Set: 7 crystals of space group Pmm2. Quantities: volume per atom and density. Source: PBE calculations in VASP 6.6.1.

```
crystal,volume per atom (Å³),density (g/cm³)
ZrHf3Se8,23.98,7.261
Mg2CdPb,24.32,6.287
CrMoN2,9.20,7.943
ScGe2Bi3Te4Se4,31.19,6.250
Co4Ni3Cu5,11.34,8.899
HfNbW2Si4,15.96,9.775
GePbSeS,26.71,6.074
```

In most cases, where the volume per atom is larger, the density is lower. HfNbW2Si4 goes against this. Its volume per atom is larger than that of CrMoN2 (15.96 Å³ against 9.20 Å³). Yet its density is higher (9.775 g/cm³ against 7.943 g/cm³). Density equals mean atomic mass divided by volume per atom. HfNbW2Si4 has more volume per atom than CrMoN2. But its atoms are heavier on average, 93.9 u against 44.0 u. So HfNbW2Si4 is denser. The density spans from 6.074 g/cm³ for GePbSeS to 9.775 g/cm³ for HfNbW2Si4.